Volume per atom, effective hole mass and minimum direct gap for crystals of space group Pm

This page collects calculated volume per atom, effective hole mass and minimum direct gap for 10 crystals of space group Pm. The calculations used PBE as implemented in VASP.

```
crystal        volume per atom (Å³)  hole mass (mₑ)  minimum direct gap (eV)
Si2GeSnO8                       9.5            1.46                     1.98
BaCa7Zn4S12                    22.3            0.73                     2.31
BaSr7Zn4S12                    24.5            0.71                     2.36
Y4Sc2AlInN8                    12.9            0.67                     0.68
Zn3GeTeSe2S                    24.5            0.54                     1.31
CaZnCd2O4                      16.0            0.51                     0.71
GaAl3As4                       23.6            0.21                     1.05
Cs2SnPbBr3Cl3                  38.5            0.21                     1.43
ZnCd5Se5S                      28.0            0.17                     0.51
BeCd2HgSe4                     26.4            0.16                     0.46
```

There is a general tendency for the effective hole mass to be larger in crystals where the minimum direct gap is larger. Cs2SnPbBr3Cl3 and Y4Sc2AlInN8 break the pattern. Cs2SnPbBr3Cl3 has the larger minimum direct gap, 1.43 eV to 0.68 eV, but its effective hole mass is smaller, 0.21 mₑ to 0.67 mₑ. Among the 3 crystals that contain cadmium, the effective hole mass averages 0.28 mₑ. The other crystals average 0.65 mₑ. The largest effective hole mass in the table belongs to Si2GeSnO8 (1.46 mₑ), the smallest to BeCd2HgSe4 (0.16 mₑ).